### Crystals of space group R-3m: calculated density, elastic constant C33 and elastic constant C13

We calculate the density, elastic constant C33 and elastic constant C13 of 12 crystals of space group R-3m with MACE-MPA-0, using MACE, and collect the results in the table below.

| crystal | density (g/cm³) | C33 (GPa) | C13 (GPa) |
|---|---|---|---|
| CsIBr2 | 4.1 | 27.07 | 4 |
| ScAgS2 | 4.6 | 74.64 | 50 |
| BaMgS2 | 3.7 | 94.33 | 35 |
| In2Au3Pd3 | 13.2 | 123.55 | 73 |
| Ca2HgB2O6 | 4.6 | 162.06 | 46 |
| InAgAuPd | 12.1 | 177.67 | 71 |
| LaZnPO | 5.6 | 203.79 | 66 |
| Li2ScTaRh4 | 9.2 | 225.42 | 95 |
| Li2NbFe3O8 | 4.1 | 238.24 | 62 |
| Mg6SnO7 | 4.2 | 298.60 | 65 |
| VMoN2 | 7.7 | 323.84 | 188 |
| AgW3 | 17.1 | 489.62 | 182 |

Sort the table by elastic constant C13, and the density mostly increases along with it. Compare VMoN2 and In2Au3Pd3: the elastic constant C13 is 188 GPa for VMoN2 and 73 GPa for In2Au3Pd3, while the density is 7.7 g/cm³ and 13.2 g/cm³. So VMoN2 has the higher elastic constant C13 but a lower density. Another exception appears for Li2NbFe3O8 and Ca2HgB2O6. The elastic constant C13 of Li2NbFe3O8 is higher than that of Ca2HgB2O6, at 62 GPa versus 46 GPa, but Li2NbFe3O8 has a lower density: 4.1 g/cm³ compared with 4.6 g/cm³. The 3 crystals that contain silver have a mean density of 11.3 g/cm³. The others average 6.3 g/cm³.